**Calculated ionisation energy and band gap of films that contain silicon**

For 12 films that contain silicon, the table gives the ionisation energy and band gap as we calculate them with HSE06, using VASP 6.6.1. All structures have already been relaxed with PBEsol, and we use them as they are.

| crystal | crystal structure | film | ionisation energy (eV) | band gap (eV) |
|---|---|---|---|---|
| SiGe5C6(10-10) | P31m | 9.5 Å | 4.9 | 0.873 |
| SiGe2H(001) | – | 10 Å, H-capped, H at the surface | 5.0 | 1.651 |
| SiGe(11-20) | P3m1 | 7.9 Å, H-capped | 5.0 | 1.875 |
| SiSnC2(11-20) | R3m | 10.0 Å | 5.5 | 1.124 |
| Si3Ge(11-20) | P3m1 | 5.8 Å, H-capped | 5.6 | 2.901 |
| SiC(10-10) | P6_3mc | 5.3 Å, H-capped | 5.8 | 4.223 |
| Th5Si5Se4O16(110) | – | 13 Å, Se at the surface | 5.9 | 2.659 |
| SiSnSeO3(010) | – | 9 Å, Se at the surface | 6.0 | 1.584 |
| Si3N4(0001) | P6_3/m | 7.3 Å | 6.6 | 3.215 |
| Si2N2O(010) | Cmc2_1 | 5.5 Å | 7.3 | 4.049 |
| Sc2TiSiO7(010) | Cm | 13.0 Å | 7.4 | 5.584 |
| SiGeO4(110) | C222_1 | 15.0 Å | 9.6 | 5.898 |

The ionisation energy ranges from 4.9 eV for SiGe5C6(10-10) to 9.6 eV for SiGeO4(110). As a tendency, the table pairs a higher ionisation energy with a larger band gap. SiSnSeO3(010) and Si3Ge(11-20) go against this tendency. The ionisation energy of SiSnSeO3(010) is higher (6.0 eV against 5.6 eV), yet its band gap is smaller (1.584 eV against 2.901 eV). Among the crystals that contain oxygen, 5 in all, the mean ionisation energy is 7.2 eV. For the rest it is 5.5 eV.